For 10 crystals of space group P-6m2 that contain carbon, we calculated lattice parameter a and formation energy with AM05, using VASP. The results are given in the following table.

| crystal | a (Å) | formation energy (eV/atom) |
|---|---|---|
| Ti4AlGeC2 | 3.04 | −0.818 |
| Ti2TaSiC2 | 3.07 | −0.817 |
| Hf4AlGeC2 | 3.24 | −0.814 |
| Ti2MoSiC2 | 3.04 | −0.706 |
| Ta4AlGeC2 | 3.13 | −0.548 |
| Ge2SnC | 3.77 | 0.491 |
| Ge2PbC | 3.87 | 0.679 |
| Cd3Si3B2C2 | 3.49 | 0.737 |
| Cd3Sn3B2C2 | 3.83 | 0.938 |
| Cd3Pb3B2C2 | 3.92 | 1.190 |

Averaged over the 3 crystals that contain titanium, the lattice parameter a is 3.05 Å. For the remaining crystals the average is 3.61 Å. There is a general tendency for the lattice parameter a to be larger in crystals whose formation energy is higher. Not every pair follows the rule. For Ti2MoSiC2 the formation energy is −0.706 eV/atom and for Ti2TaSiC2 it is −0.817 eV/atom, yet the lattice parameter a of Ti2MoSiC2 (3.04 Å) is smaller than that of Ti2TaSiC2 (3.07 Å).